This data set holds 10 crystals of three elements with their formation energy, Young's modulus and elastic constant C12, all calculated with PET-MAD-S 1.6 using UPET 0.3.1.

| crystal | structure | formation energy (eV/atom) | Young's modulus (GPa) | C12 (GPa) |
|---|---|---|---|---|
| LiBiCl6 | R-3 | -0.99 | 25 | 6 |
| Sr3GeSe4 | Pm-3m | -1.79 | 76 | 16 |
| Ga3SbAs2 | I-4m2 | -0.35 | 92 | 20 |
| Rb4PCl | P-6m2 | -0.87 | 12 | 23 |
| Li2MgCd | P6_3/mmc | -0.10 | 16 | 43 |
| Si4GeC5 | I-4 | -0.20 | 399 | 85 |
| Hf2Si3C5 | R3m | -0.17 | 196 | 88 |
| TaSi4C5 | P3m1 | -0.21 | 349 | 94 |
| AlWC2 | P3m1 | 0.18 | 124 | 160 |
| TaMoC2 | P-6 | -0.09 | 352 | 255 |

Si4GeC5 came out with the highest Young's modulus (399 GPa), while Rb4PCl had the lowest (12 GPa). In most pairs of crystals, the one with the higher Young's modulus also had the higher elastic constant C12. Si4GeC5 and AlWC2 did not fit this. The Young's modulus of Si4GeC5 was higher (399 GPa against 124 GPa), but its elastic constant C12, 85 GPa, was lower than the 160 GPa of AlWC2. Although TaSi4C5 and TaMoC2 were close in Young's modulus, at 349 GPa and 352 GPa, their elastic constants C12 of 94 GPa and 255 GPa were clearly apart.